Point defects in crystals that contain nitrogen: outward shift of the neighbours, maximum shift of a host atom and density of states near the Fermi level

For 9 point defects in crystals that contain nitrogen, the outward shift of the neighbours, maximum shift of a host atom and density of states near the Fermi level given here were computed with PBE, using VASP.

```
crystal   crystal structure                                                               defect  mean outward shift of neighbours (Å)  max. shift of a host atom (Å)  DOS within 0.4 eV of the Fermi level (states/eV per atom)
AlGaAsN                 R3m                                         Ga vacancy, cell of 27 atoms                                  0.18                            0.5                                                       0.12
ZrHfTiN3               I4mm                                         Zr vacancy, cell of 29 atoms                                  0.07                            0.1                                                       0.30
Zn3BN3               P4/mmm                            N vacancy (6-fold site), cell of 27 atoms                                 -0.01                            0.1                                                       0.10
WMo3N4                P-3m1                           Mo vacancy (site 2 of 2), cell of 31 atoms                                  0.00                            0.1                                                       0.39
ZrN                  I4/mmm  Zr vacancy, −3% biaxial strain in the (001) plane, cell of 31 atoms                                  0.04                            0.1                                                       0.31
Ti2NbCN2               P3m1                           Ti vacancy (next to 6 N), cell of 23 atoms                                  0.08                            0.1                                                       0.34
TiN               rock salt                                         Ti vacancy, cell of 31 atoms                                  0.04                            0.1                                                       0.43
Fe3N                 P6_322                                          N vacancy, cell of 23 atoms                                 -0.05                            0.0                                                       0.94
HfTi2N3              I4/mmm                  N vacancy (next to 4 Hf and 2 Ti), cell of 29 atoms                                  0.03                            0.0                                                       0.41
```

The density of states near the Fermi level ranges from 0.10 states/eV per atom for the N vacancy in Zn3BN3 to 0.94 states/eV per atom for the N vacancy in Fe3N. There is a broad tendency for the maximum shift of a host atom to move opposite to the density of states near the Fermi level, so that a higher density of states near the Fermi level mostly comes with a smaller maximum shift of a host atom. Compare the Ga vacancy in AlGaAsN with the N vacancy in Zn3BN3. The former has the higher density of states near the Fermi level, 0.12 states/eV per atom against 0.10 states/eV per atom, but its maximum shift of a host atom is larger, 0.5 Å against 0.1 Å.